**Crystals that contain sulfur: calculated mean nearest-neighbour distance and band gap**

This table collects calculated mean nearest-neighbour distance and band gap for 17 crystals that contain sulfur, obtained with optB88-vdW in CP2K.

```
crystal            mean nearest-neighbour distance (Å)  band gap (eV)
NbSn3Se3S5 (P3m1)                               2.6813           0.00
HfSeS (P-6m2)                                   2.6413           0.00
HfSn3Se4S4 (Cm)                                 2.6393           0.00
SnS2 (R-3m)                                     2.6272           0.94
HfSeS (R3m)                                     2.6160           0.33
Lu2CdS4 (spinel)                                2.6146           1.10
TaSnS4 (P-3m1)                                  2.5652           0.00
ZrHf2S6 (R-3)                                   2.5528           0.97
HfPt2TeSe3S2 (Cm)                               2.5289           0.00
TaSeS (R3m)                                     2.5284           0.00
Zn2Cd2TeS3 (R3m)                                2.4747           0.00
NbMoS4 (P-6m2)                                  2.4550           0.00
NbWS4 (P-6m2)                                   2.4544           0.00
ReMoS4 (R3m)                                    2.4222           0.00
Na3PS4 (I-43m)                                  2.3721           2.08
WS3 (ReO3 type)                                 2.3434           0.00
SiSeS (Pbcm)                                    2.2053           1.90
```

The mean nearest-neighbour distance ranges from 2.2053 Å for SiSeS to 2.6813 Å for NbSn3Se3S5. The table shows no clear relation between the band gap and the mean nearest-neighbour distance.